Crystals with the half-Heusler structure: band gap and lattice parameter a

The table lists the band gap and lattice parameter a of 7 crystals with the half-Heusler structure, as calculated with PBE+rVV10L in VASP.

```
crystal  band gap (eV)  a (Å)
VMoSi             0.00  5.863
VWSi              0.00  5.891
VCoSi             0.56  5.405
HgHF              0.70  5.492
ZnHF              1.99  4.942
CdHF              2.13  5.359
CaHF              4.62  5.452
```

A tendency can be seen for the band gap to be smaller in crystals whose lattice parameter a is larger. This does not hold for every pair. CaHF has a larger lattice parameter a than ZnHF (5.452 Å against 4.942 Å), but a larger band gap (4.62 eV against 1.99 eV). Averaged over the 3 crystals that contain vanadium, the lattice parameter a is 5.720 Å. For the remaining crystals, the average is 5.311 Å.